For 15 point defects in crystals that contain tin, outward shift of the neighbours and maximum shift of a host atom were calculated with PET-OMat-S in UPET 0.3.1 and are given in the table.

| crystal | crystal structure | defect | mean outward shift of neighbours (Å) | max. shift of a host atom (Å) |
|---|---|---|---|---|
| SiGe2Sn | Cm | Sn vacancy (site 2 of 3), cell of 35 atoms | -0.696 | 2.14 |
| Ba3Hf2SnO9 | P-3m1 | Hf-on-Ba antisite (site 1 of 2), cell of 30 atoms | -0.004 | 1.38 |
| ZrTiSnSe6 | – | Se vacancy (next to 1 Sn and 2 Zr), sheet, cell of 26 atoms | 0.361 | 0.56 |
| BeSnAs2 | I-42d | As vacancy, cell of 31 atoms | 0.474 | 0.48 |
| SnSb2Te2S2 | R-3m | Sn-on-Te antisite, cell of 28 atoms | -0.153 | 0.44 |
| Hf2SiSnO8 | I-4m2 | Hf vacancy (4-fold site), cell of 47 atoms | -0.144 | 0.38 |
| Si4Ge3Sn | P3m1 | Si vacancy (next to 1 Ge and 3 Sn), cell of 31 atoms | -0.279 | 0.28 |
| Si5SnC6 | P3m1 | Si-on-Sn antisite, cell of 48 atoms | -0.194 | 0.24 |
| Ge5SnN8 | Pm | Sn-on-Ge antisite (site 2 of 5), cell of 28 atoms | 0.139 | 0.24 |
| PbSnS2 | C2/m | Pb vacancy, cell of 31 atoms | 0.138 | 0.21 |
| Li7Sn2 | Cmmm | Li-on-Sn antisite (next to 13 Li and 1 Sn), cell of 36 atoms | 0.084 | 0.16 |
| Zr3Sn | Pm-3n | Sn-on-Zr antisite, cell of 32 atoms | 0.016 | 0.13 |
| Ba3ZrSn2O9 | P4/mmm | Sn vacancy, cell of 29 atoms | 0.088 | 0.12 |
| Ca3SnH2 | Cmcm | Sn vacancy, cell of 23 atoms | 0.024 | 0.12 |
| TiNiSn | half-Heusler | Ti vacancy, cell of 23 atoms | 0.068 | 0.07 |

At the top of the range in maximum shift of a host atom stood the Sn vacancy in SiGe2Sn with 2.14 Å, and at the bottom the Ti vacancy in TiNiSn with 0.07 Å. No clear relation between outward shift of the neighbours and maximum shift of a host atom was found in this table. Crystals that contain germanium, 3 in all, averaged 0.89 Å in maximum shift of a host atom, against 0.36 Å for the remaining ones.